# Computed effective hole mass, effective electron mass and elastic constant C13 for crystals of two elements

We tabulate the effective hole mass, effective electron mass and elastic constant C13 for 12 crystals of two elements. Every entry was calculated. The method is r2SCAN+D3(BJ), and the program is GPAW.

| crystal | structure | hole mass (mₑ) | electron mass (mₑ) | C13 (GPa) |
|---|---|---|---|---|
| ZnSe | wurtzite | 0.34 | 0.1 | 39 |
| CdS | wurtzite | 0.40 | 0.2 | 48 |
| HgI2 | P4_2/nmc | 0.52 | 0.2 | 10 |
| SnSe2 | CdI2 type | 0.90 | 0.3 | 13 |
| HgBr | I4/mmm | 0.72 | 0.4 | 17 |
| MgCl2 | CdI2 type | 1.25 | 0.4 | 9 |
| SiS2 | P4_2/nmc | 0.98 | 0.4 | 11 |
| HfSe2 | CdI2 type | 0.32 | 0.5 | 8 |
| HgCl | I4/mmm | 1.22 | 0.6 | 21 |
| ZrS2 | CdI2 type | 0.78 | 0.7 | 9 |
| HSe | P4_12_12 | 1.68 | 0.9 | 8 |
| PI3 | P6_3 | 1.87 | 1.4 | 5 |

The elastic constant C13 mostly falls as the effective electron mass grows. A few crystals may break this pattern. HgCl and HgI2 go against this tendency. HgCl has the larger effective electron mass, 0.6 mₑ against 0.2 mₑ. Yet its elastic constant C13 is higher, 21 GPa against 10 GPa. Compare also ZrS2 with HfSe2. The effective electron mass is larger for ZrS2, at 0.7 mₑ against 0.5 mₑ. The elastic constant C13 does not follow. For ZrS2 it is 9 GPa, and for HfSe2 it is 8 GPa, so it is higher for ZrS2.